For 12 crystals of four elements, the effective hole mass and band gap given here come from mBJ calculations run in VASP. Before these calculations, all structures had been relaxed with PBEsol.

```
crystal	structure	hole mass (mₑ)	band gap (eV)
MgZnAl4O8	F-43m	1.41	6.214
KHf2BiO6	Amm2	2.10	4.962
ScAlGaN3	I4mm	0.43	1.785
AlGa2InSb4	Cm	0.13	0.595
GaInHgTe4	Ama2	0.25	0.395
Cd3TeSeS	P3m1	0.40	1.195
YSc2AlN4	P2/m	0.42	1.227
MgZnPbS3	P3m1	0.51	1.594
YSc2Ga2N5	R-3m	0.83	1.933
Si3GeAs4O2	P1	0.64	1.323
ScGaBi2O6	R-3	2.62	3.610
Al2Ga2Bi2Se9	Pbam	2.25	1.075
```

The effective hole mass ranges from 0.13 mₑ for AlGa2InSb4 to 2.62 mₑ for ScGaBi2O6. Where the effective hole mass is larger, the band gap is mostly larger too. The tendency does not hold for Al2Ga2Bi2Se9 and ScAlGaN3. With a larger effective hole mass (2.25 mₑ against 0.43 mₑ), Al2Ga2Bi2Se9 still has a smaller band gap (1.075 eV against 1.785 eV). The mean effective hole mass is 2.32 mₑ for the 3 crystals that contain bismuth and 0.56 mₑ for all others.